**Computed band gap and effective hole mass for crystals of four elements**

Here we compare 14 crystals of four elements by their band gap and effective hole mass. Every value comes from an rSCAN calculation in VASP 6.6.1. We take the structures as relaxed with r2SCAN and do not relax them again.

| crystal | structure | band gap (eV) | hole mass (mₑ) |
|---|---|---|---|
| CaCdHg6S8 | P-42m | 0.5 | 0.22 |
| Al3SbAsP | Imm2 | 1.4 | 0.27 |
| YScAlN3 | Imm2 | 0.9 | 0.40 |
| Ga6SbAsP4 | C222 | 1.1 | 0.18 |
| ScGa2In3N6 | C2 | 1.3 | 0.62 |
| HfW2SnO10 | Pm | 2.0 | 2.10 |
| TaAlPb2O6 | Fm-3m | 3.2 | 0.46 |
| YSc4GaN6 | Cm | 0.7 | 0.40 |
| Al6SbAsP4 | C222 | 1.5 | 0.32 |
| AlGa2As2P | Imm2 | 1.7 | 0.20 |
| Y3Sc2AlN6 | Cm | 0.7 | 0.47 |
| Rb2NaSbCl6 | Fm-3m | 3.4 | 2.19 |
| SiGeAs2O | P2_1 | 1.1 | 0.62 |
| HfPtSn2Se8 | C2/m | 0.4 | 0.65 |

In these crystals, the band gap does not follow the effective hole mass in any clear way. Split the table in two: 4 crystals contain phosphorus and average an effective hole mass of 0.24 mₑ, and the remaining ones average 0.81 mₑ. The largest effective hole mass belongs to Rb2NaSbCl6 (2.19 mₑ) and the smallest to Ga6SbAsP4 (0.18 mₑ).